# Crystals of space group R-3m: mean nearest-neighbour distance and elastic constant C44

The table below lists mean nearest-neighbour distance and elastic constant C44 for 9 crystals of space group R-3m, all calculated with PBE+D3(BJ) in VASP 6.6.1.

```
crystal     mean nearest-neighbour distance (Å)  C44 (GPa)
La2Se3                                     2.93        5.7
InP                                        2.39       25.2
Y2Te2S                                     2.92       16.3
Bi2Se3                                     2.90       28.7
MgAl2Se2S2                                 2.30       11.7
As                                         2.54       53.9
Sb2S3                                      2.70       23.9
Bi2Te2S                                    3.01       27.4
MgBr2                                      2.67        4.9
```

The mean nearest-neighbour distance of Bi2Te2S is largest in the table at 3.01 Å, while that of MgAl2Se2S2 is smallest at 2.30 Å. Elastic constant C44 and mean nearest-neighbour distance look unrelated in this set, at least as far as we can tell from the table.